## Crystals of two elements: Debye temperature and Young's modulus

The table lists the Debye temperature and Young's modulus of 15 crystals of two elements, calculated with PBEsol+D3(BJ) in GPAW 26.7.0.

```
crystal	structure	elastic Debye temperature (K)	Young's modulus (GPa)
BaHg	CsCl type	150	45.9
SrHg	CsCl type	170	52.4
GaBi	zinc blende	181	56.9
Li2S	P6_3/mmc	538	68.6
CaHg	CsCl type	209	69.3
Li2S	Pnma	561	76.8
GaSb	zinc blende	259	81.1
Li2S	antifluorite	608	85.5
AlAs	wurtzite	372	97.2
GaAs	wurtzite	328	106.1
LiH	rock salt	1260	108.6
Al2Au	antifluorite	299	115.1
ZnO	rock salt	518	204.5
GaN	zinc blende	596	255.5
MgO	rock salt	957	322.1
```

For most pairs of crystals in the table, the one with the higher Young's modulus also has the higher Debye temperature. Although the Young's modulus of Al2Au (115.1 GPa) is higher than that of Li2S (Pnma) (76.8 GPa), the Debye temperature of Al2Au (299 K) is lower than that of Li2S (Pnma) (561 K).